### Band gaps for a set of crystals of space group P4/mmm

This table holds calculated band gaps for 10 crystals of space group P4/mmm. The calculations were done in tblite at the GFN1-xTB level. Mind that the mean atomic mass is not calculated here. It is fixed by the chemical formula.

| crystal | mean atomic mass (u) | band gap (eV) |
|---|---|---|
| Pt2SeS | 125.30 | 0.00 |
| GeSiC2 | 31.18 | 0.00 |
| CuI2 | 105.78 | 0.00 |
| B2PN | 16.65 | 0.00 |
| CuAgBr2 | 82.81 | 1.34 |
| Ag2BrCl | 82.77 | 1.56 |
| Ag2IBr | 105.64 | 1.44 |
| CuBr2 | 74.45 | 0.00 |
| Ag4BrCl3 | 77.22 | 0.77 |
| Cu4BrCl3 | 55.05 | 0.31 |

In this table, the band gap and the mean atomic mass show no clear relation. The 4 crystals that contain silver have a mean band gap of 1.28 eV. For the others, the mean is 0.05 eV.